## Calculated transverse speed of sound and formation energy of crystals that contain nitrogen

Using VASP at the PBEsol level, I obtained the transverse speed of sound and formation energy for 11 crystals that contain nitrogen, as tabulated below.

```
crystal    structure  transverse speed of sound (km/s)  formation energy (eV/atom)
CaCd2C3N6       C2/m                               2.4                      -0.289
Na2SbPN4         I-4                               3.5                      -0.335
MgSnN2           R3m                               3.3                      -0.347
AlGa2AsN2       Imm2                               3.7                      -0.466
InAlN2           R3m                               3.7                      -0.654
AlGaB2N4        P3m1                               5.7                      -0.837
ScInN2          Pmma                               3.2                      -0.902
Ca3PN          Pm-3m                               4.6                      -1.103
TiSiN2          R-3m                               7.0                      -1.173
AlN              R3m                               6.1                      -1.506
Sc2AlN3         C2/c                               6.2                      -1.754
```

- Crystals with a higher formation energy tend to have a lower transverse speed of sound.
- An exception is found for AlGa2AsN2 and ScInN2: the formation energy of AlGa2AsN2 is higher (-0.466 eV/atom against -0.902 eV/atom), yet its transverse speed of sound is higher (3.7 km/s against 3.2 km/s).
- I find the highest transverse speed of sound for TiSiN2 and the lowest for CaCd2C3N6, at 7.0 km/s and 2.4 km/s respectively.